Computed values of maximum zone-centre phonon frequency without LO shift and density for crystals that contain germanium

The following values of maximum zone-centre phonon frequency without LO shift and density were obtained from WC calculations in SIESTA for 18 crystals that contain germanium. Unlike the other columns, the mean atomic mass is not calculated but taken from the formula.

```
crystal   structure  mean atomic mass (u)  max. phonon at Γ, no LO shift (cm⁻¹)  density (g/cm³)
GeSnS2         R-3m                    64                                231.95              4.9
BaGeF6         R-3m                    40                                582.17              4.9
HfGeO4        I-4m2                    53                                739.43              7.0
GeO2         rutile                    35                                802.41              6.0
Ge3N4        P6_3/m                    39                                873.25              5.1
NiRuGe2      P4/mmm                    76                                269.72              9.6
GeTe            R3m                   100                                122.89              6.2
Ge2SnS3        Immm                    60                                224.75              4.7
Si2GeSn        P3m1                    62                                436.21              4.2
NaGe2     CdI2 type                    56                                240.65              3.9
MgGeN2          R3m                    31                                800.19              4.2
Ge2TeS           Pm                    76                                231.31              5.1
GePb2C          R3m                   125                                435.38              8.1
MgGeH6          R-3                    13                               1774.17              2.4
Ni3Ge    Cu3Au type                    62                                270.54              9.3
SiGe           Pmma                    50                                485.99              3.9
GeSnO4         Cmmm                    43                                760.05              6.4
ZrGeO4        P-4m2                    38                                703.55              5.9
```

The mean atomic mass broadly runs against the maximum zone-centre phonon frequency without LO shift: where the maximum zone-centre phonon frequency without LO shift is higher, the mean atomic mass is mostly lower. The tendency does not hold for every pair. For GePb2C, the maximum zone-centre phonon frequency without LO shift is higher than for Ge2SnS3 (435.38 cm⁻¹ and 224.75 cm⁻¹), but the mean atomic mass is higher (125 u and 60 u).

The 3 crystals that contain sulfur have a mean maximum zone-centre phonon frequency without LO shift of 229.34 cm⁻¹, while the others have a mean of 619.77 cm⁻¹. For Si2GeSn and GePb2C, the maximum zone-centre phonon frequency without LO shift is nearly equal (436.21 cm⁻¹ and 435.38 cm⁻¹), while the mean atomic mass differs markedly (62 u and 125 u). Among these crystals, the maximum zone-centre phonon frequency without LO shift of MgGeH6 is the highest, at 1774.17 cm⁻¹. That of GeTe is the lowest, at 122.89 cm⁻¹.